# Computed mean nearest-neighbour distance and formation energy for a set of crystals of space group Amm2

For 10 crystals of space group Amm2, the mean nearest-neighbour distance and formation energy are given in the following table. The values were obtained from calculations with PBE in Quantum ESPRESSO 7.5. No calculation is needed for the mean atomic mass, since it follows from the formula of each crystal.

| crystal | mean nearest-neighbour distance (Å) | mean atomic mass (u) | formation energy (eV/atom) |
|---|---|---|---|
| Ba2SrTi3O9 | 2.058 | 43.32 | -3.114 |
| ZrHf2TiO8 | 2.007 | 52.01 | -3.299 |
| Ba2CaTi3O9 | 2.039 | 40.16 | -3.091 |
| Ba2CaHf3O9 | 2.202 | 66.28 | -3.325 |
| ZrTi3S5O3 | 2.081 | 36.93 | -1.830 |
| Zr3HfCN3 | 2.286 | 63.27 | -1.584 |
| AlGa3Bi2P2 | 2.524 | 89.51 | -0.110 |
| Ba2CaZr3O9 | 2.194 | 48.83 | -3.241 |
| Ti2Pb2SO5 | 2.050 | 62.22 | -2.062 |
| Na2Au2TeSe | 2.800 | 107.75 | -0.521 |

A higher mean atomic mass mostly goes with a larger mean nearest-neighbour distance in this table, but not in every case. The trend does not hold everywhere. Compared with ZrTi3S5O3, ZrHf2TiO8 has a higher mean atomic mass (52.01 u against 36.93 u), but its mean nearest-neighbour distance is smaller (2.007 Å against 2.081 Å). The largest mean nearest-neighbour distance in the table is found for Na2Au2TeSe (2.800 Å), and the smallest mean nearest-neighbour distance for ZrHf2TiO8 (2.007 Å). A single element is replaced by the next one down its group in the series Ba2CaTi3O9 2.039 Å, Ba2CaZr3O9 2.194 Å, Ba2CaHf3O9 2.202 Å. At each step, the mean nearest-neighbour distance rises.